For 15 crystals of space group I-42m, the table gives the mean nearest-neighbour distance, minimum direct gap and formation energy as obtained from r2SCAN calculations carried out with GPAW 26.7.0. Unlike the other columns, the mean atomic mass needs no calculation. It is fixed by the formula alone.

```
crystal     mean nearest-neighbour distance (Å)  minimum direct gap (eV)  formation energy (eV/atom)  mean atomic mass (u)
GaIn3Se4                                  2.675                    0.165                     -0.5738                    91
Cu2HgBr4                                  2.489                    0.353                     -0.5523                    92
CdAu2SiS4                                 2.294                    0.512                     -0.3843                    83
GaCd2CuSe4                                2.492                    0.531                     -0.6471                    84
MgAg2GeSe4                                2.476                    0.576                     -0.5290                    79
ZnCu2SiTe4                                2.568                    0.579                     -0.2410                    91
TiCu2HgS4                                 2.332                    0.627                     -0.7443                    63
Ga2CdSiAs4                                2.424                    0.797                     -0.3226                    72
TiCdCu2Se4                                2.448                    0.826                     -0.7001                    75
Li2CdGeTe4                                2.663                    1.163                     -0.6055                    89
GaAg2BiS4                                 2.417                    1.219                     -0.4058                    78
Mg2GaCuTe4                                2.662                    1.332                     -0.6730                    87
MgZn3O4                                   1.967                    1.850                     -1.9287                    36
Na2CdSiS4                                 2.338                    2.909                     -1.0495                    39
ZrAl2PbO6                                 1.997                    3.098                     -2.7849                    45
```

There is a general tendency in the table for the mean atomic mass to be higher when the mean nearest-neighbour distance is larger. The trend does not hold for Ga2CdSiAs4 and CdAu2SiS4. With 2.424 Å, Ga2CdSiAs4 has the larger mean nearest-neighbour distance (against 2.294 Å for CdAu2SiS4), but its mean atomic mass is lower: 72 u against 83 u. Although the mean nearest-neighbour distance is almost equal for TiCu2HgS4 (2.332 Å) and Na2CdSiS4 (2.338 Å), the mean atomic mass differs markedly, 63 u against 39 u.